We report the minimum direct gap and ionisation energy of 10 sheets that contain hafnium. Each value was calculated with r2SCAN, as implemented in GPAW. All structures used here were relaxed beforehand with PBE.

| crystal | minimum direct gap (eV) | ionisation energy (eV) |
|---|---|---|
| HfO2 | 5.6 | 8.260 |
| HfSe2 | 1.8 | 5.913 |
| HfPtS4 | 1.4 | 6.404 |
| HfSnS4 | 1.3 | 6.957 |
| HfSeS | 1.3 | 6.152 |
| HfPtSe4 | 1.1 | 5.806 |
| Hf2TiSe2S4 | 0.6 | 6.096 |
| ZrHf3Te4Se4 | 0.5 | 4.880 |
| Hf2TeSeS2 | 0.4 | 5.197 |
| ZrHfTe2Se2 | 0.2 | 4.942 |

Where the minimum direct gap is larger, the ionisation energy is usually higher too. The trend does not hold for HfSe2 and HfSnS4. Although the minimum direct gap of HfSe2 is larger (1.8 eV compared with 1.3 eV), its ionisation energy is lower, at 5.913 eV against 6.957 eV. For the 7 crystals that contain selenium, the mean ionisation energy is 5.569 eV. The remaining crystals average 7.207 eV. Values of the ionisation energy lie between 4.880 eV, for ZrHf3Te4Se4, and 8.260 eV, for HfO2.